Here are 15 crystals that contain niobium. Their net spin moment per atom and density of states near the Fermi level were calculated with LDA in FLEUR. Geometries come from an earlier relaxation with PBEsol. The mean atomic mass needs no calculation, just the formula.

```
crystal,structure,mean atomic mass (u),net moment per atom (μB),DOS within 0.2 eV of the Fermi level (states/eV per atom)
TaNbCo4,F-43m,84.9,0.000,1.5
NbCoCu,Imma,71.8,0.000,1.3
Nb3Co3SiGe2,P-62m,69.9,0.074,0.9
NbCoNiIr,Pmmm,100.7,0.000,0.9
NbVSe4,Cmmm,76.6,0.000,0.8
TiNbO4,R-3m,34.1,0.142,0.7
NbRuO4,Cmmm,43.0,0.000,0.7
NbVO4,Cmmm,34.6,0.293,0.6
Nb2MnB2,P4/mbm,52.5,0.058,0.6
Hf2Nb2VN5,I4/mmm,66.4,0.000,0.5
NbCrWN3,Imm2,61.8,0.439,0.5
Nb2CrCN2,Imm2,46.3,0.260,0.5
Hf2Nb2CrN5,I4/mmm,66.5,0.196,0.5
NbVO4,P-4m2,34.6,0.325,0.4
NbFeSn2O6,P4/mmm,48.2,0.245,0.3
```

Mean net spin moment per atom: 0.298 μB for the 3 crystals that contain chromium, 0.095 μB for the others. The density of states near the Fermi level and the net spin moment per atom tend to move in opposite directions: higher density of states near the Fermi level, smaller net spin moment per atom. TiNbO4 and Hf2Nb2VN5 go against this: TiNbO4 has the higher density of states near the Fermi level (0.7 states/eV per atom vs 0.5 states/eV per atom), yet its net spin moment per atom is larger (0.142 μB vs 0.000 μB). Some of these crystals exist only on paper, and calculations of this kind can't show which of them can be made.